# Calculated elastic constant C44, bulk modulus, effective electron mass and Poisson's ratio for crystals of two elements

The elastic constant C44, bulk modulus, effective electron mass and Poisson's ratio shown here for 9 crystals of two elements come from PBE calculations run in the unnamed code.

| crystal | structure | C44 (GPa) | bulk modulus (GPa) | electron mass (mₑ) | Poisson's ratio |
|---|---|---|---|---|---|
| Si3N4 | Fd-3m | 325.5 | 294 | 0.39 | 0.17 |
| Zr3N4 | Fd-3m | 103.5 | 204 | 0.26 | 0.32 |
| SnO2 | rutile | 84.6 | 172 | 0.17 | 0.29 |
| SiO2 | P3_221 | 52.0 | 31 | 0.51 | 0.04 |
| Si9Ge5 | R3m | 51.8 | 78 | 0.27 | 0.21 |
| MgO | P6_3mc | 44.6 | 114 | 0.34 | 0.31 |
| ZnTe | wurtzite | 18.3 | 43 | 0.08 | 0.28 |
| CdS | P6_3mc | 15.1 | 53 | 0.12 | 0.35 |
| RbCl | rock salt | 5.2 | 14 | 0.44 | 0.27 |

The table shows a tendency for a larger effective electron mass to go along with a lower Poisson's ratio. Not every pair follows this. For Zr3N4, the effective electron mass is larger than for ZnTe (0.26 mₑ against 0.08 mₑ), but the Poisson's ratio is higher (0.32 against 0.28).